Table of minimum optical phonon frequency, maximum zone-centre phonon frequency without LO shift and volume per atom for crystals that contain oxygen

This table holds minimum optical phonon frequency, maximum zone-centre phonon frequency without LO shift and volume per atom for 15 crystals that contain oxygen. The values come from PET-OMat-S calculations in UPET. Mean atomic masses are taken from the formula and were not calculated.

```
crystal                min. optical phonon at Γ (cm⁻¹)  max. phonon at Γ, no LO shift (cm⁻¹)  mean atomic mass (u)  volume per atom (Å³)
ZrWO2 (P-6)                                    -117.02                                 497.2                  76.8                12.709
Hf3WO8 (Amm2)                                    90.39                                 652.1                  70.6                11.011
Ag2GePbO4 (P-6m2)                              -154.47                                 709.1                  69.9                16.629
SrPt2O6 (P-31m)                                 111.84                                 614.4                  63.8                14.608
Sr2Ti2Sb2OF2 (I4/mmm)                            67.59                                 474.1                  63.2                20.236
LaOF (R-3m)                                      97.69                                 451.7                  58.0                16.134
Ta2MoSiO8 (P-4m2)                              -171.43                                 689.9                  51.2                10.624
VSn2SbO6 (Amm2)                                -118.12                                 795.7                  50.6                17.995
Gd2MnAlO6 (R-3)                                -580.37                                 698.2                  49.2                11.177
La2TiFeO6 (P4/mmm)                              -74.45                                 665.1                  47.8                12.211
AlIn2Cu3O6 (C2/m)                                75.30                                 668.4                  45.3                12.768
Sr2ZrCrO6 (P4/mmm)                             -150.18                                 758.6                  41.4                13.204
Ca2HfVO6 (P4/mmm)                              -155.51                                 849.0                  40.6                12.731
NbCr3O8 (Pm)                                    -30.88                                 740.6                  31.4                11.773
MnCrC2O6 (R-3)                                 -210.50                                1364.4                  22.7                10.614
```

MnCrC2O6 has the highest maximum zone-centre phonon frequency without LO shift in the table (1364.4 cm⁻¹), and LaOF has the lowest (451.7 cm⁻¹). Where the mean atomic mass is higher, the maximum zone-centre phonon frequency without LO shift is mostly lower.

Compare Hf3WO8 and LaOF: the mean atomic mass is 70.6 u against 58.0 u, the maximum zone-centre phonon frequency without LO shift 652.1 cm⁻¹ against 451.7 cm⁻¹, so Hf3WO8 combines a higher mean atomic mass with a maximum zone-centre phonon frequency without LO shift that is higher. Mean maximum zone-centre phonon frequency without LO shift: 954.5 cm⁻¹ for the 3 crystals that contain chromium, 647.1 cm⁻¹ for the rest.

If a phonon frequency in the table is negative, it is imaginary, and the structure is then not stable in its current form. Some of these crystals exist only on paper, and calculations of this kind cannot show whether all of them can be made.